## Worked example: distance to the site's neighbours, substitution energy and change in volume per atom of point defects in crystals that contain cobalt

The table below lists the distance to the site's neighbours, substitution energy and change in volume per atom of 10 point defects in crystals that contain cobalt. All values were calculated with PET-OMat-S in UPET.

| crystal | crystal structure | defect | mean distance to neighbours (Å) | substitution energy (eV) | change in volume (%) |
|---|---|---|---|---|---|
| AlCoCu | half-Heusler | Ag-doped, cell of 24 atoms | 2.55 | 0.854 | 2.556 |
| MnBe2Co | Heusler | Ru-doped, cell of 32 atoms | 2.36 | 0.248 | 1.903 |
| HfCo4Ge6 | I-42m | Sb-doped, cell of 33 atoms | 2.43 | 0.918 | 1.627 |
| Al3CoCu | P3m1 | Pt-doped, cell of 30 atoms | 2.63 | −1.565 | 1.007 |
| CoNiSi4 | P4/nmm | Ga-doped, cell of 48 atoms | 2.58 | 0.314 | 0.596 |
| FeCo2Si | Heusler | Mn-doped, cell of 32 atoms | 2.46 | −0.380 | 0.216 |
| Al6Co5Ru | P4/mmm | Fe-doped, cell of 24 atoms | 2.47 | 0.480 | 0.077 |
| Al2CoRu | Heusler | Cu-doped, cell of 32 atoms | 2.57 | 0.556 | −0.256 |
| CoCuSi4 | R-3m | Fe-doped, cell of 24 atoms | 2.31 | 0.048 | −0.399 |
| Ti3Al5Co4 | Pm | Mn-doped, cell of 24 atoms | 2.65 | 0.931 | −1.133 |

Of all crystals in the table, Ag-doped AlCoCu has the largest change in volume per atom, 2.556 %, while Mn-doped Ti3Al5Co4 has the smallest change in volume per atom, −1.133 %. The distance to the site's neighbours does not follow the change in volume per atom in any clear way for the crystals listed here.

Neutral defects are assumed, and the defect energies are calculated for atoms exchanged with the pure elements.